Here we have calculated the maximum shift of a host atom and defect formation energy for 9 point defects in crystals that contain lanthanum, using PET-OMat-S+D3(BJ) as the method and UPET 0.3.1 as the program, and collected the results in a table.

```
crystal	crystal structure	defect	max. shift of a host atom (Å)	defect formation energy (eV)
LaYO3	P3m1	La vacancy, +2% biaxial strain in the (0001) plane, cell of 29 atoms	0.6	12.49
LaNbSi2O8	I-4m2	Si vacancy (site 2 of 2), cell of 35 atoms	0.6	9.53
La2O3	P-3m1	La interstitial, cell of 31 atoms	0.3	4.99
LaYAl2O6	R32	Al-on-La antisite, cell of 40 atoms	0.5	4.77
LaY3N4	Cmmm	N vacancy (next to 1 La and 5 Y), cell of 31 atoms	0.1	3.30
LaIO	P4/nmm	H interstitial, cell of 25 atoms	0.2	1.75
KLaZnH6	P3m1	K vacancy, cell of 53 atoms	0.1	1.50
LaScAl2O6	Imm2	Sc-on-La antisite, cell of 40 atoms	0.4	0.84
La3SO3	R-3	Cu interstitial, cell of 29 atoms	0.1	0.38
```

If we sort the table by defect formation energy, the La vacancy in LaYO3 comes out on top with 12.49 eV, and the Cu interstitial in La3SO3 sits at the bottom with 0.38 eV. The maximum shift of a host atom and the defect formation energy generally go up together here: where the maximum shift of a host atom is larger, the defect formation energy is usually higher too. The comparison of the Sc-on-La antisite in LaScAl2O6 with the N vacancy in LaY3N4 goes against the trend. Although the Sc-on-La antisite in LaScAl2O6 has the larger maximum shift of a host atom of the two, 0.4 Å rather than 0.1 Å, its defect formation energy is lower: 0.84 eV against 3.30 eV. The mean defect formation energy is 6.85 eV for the 3 crystals that contain yttrium and 3.17 eV for the crystals that remain.